## Ionisation energy and surface energy, films that contain oxygen

The ionisation energy and surface energy of 6 films that contain oxygen were calculated with LDA, using the unnamed plane-wave code, and are given in the table.

```
crystal        crystal structure    film  ionisation energy (eV)  surface energy (J/m²)
GeO2(0001)                P3_121   5.6 Å                   8.280                  1.971
CaMoO4(001)               I4_1/a   8.3 Å                   7.666                  0.654
ScInO3(0001)                 R-3  18.9 Å                   6.528                  1.426
Ag2O(111)                  Pn-3m   5.4 Å                   5.635                  0.763
SrLaCuO4(100)               I4mm   3.8 Å                   4.617                  1.124
LaYO3(11-20)               P-3m1   5.6 Å                   4.091                  1.460
```

The surface energy of GeO2(0001), 1.971 J/m², is the highest in the table. That of CaMoO4(001), 0.654 J/m², is the lowest. In this set, surface energy does not follow ionisation energy in any clear way.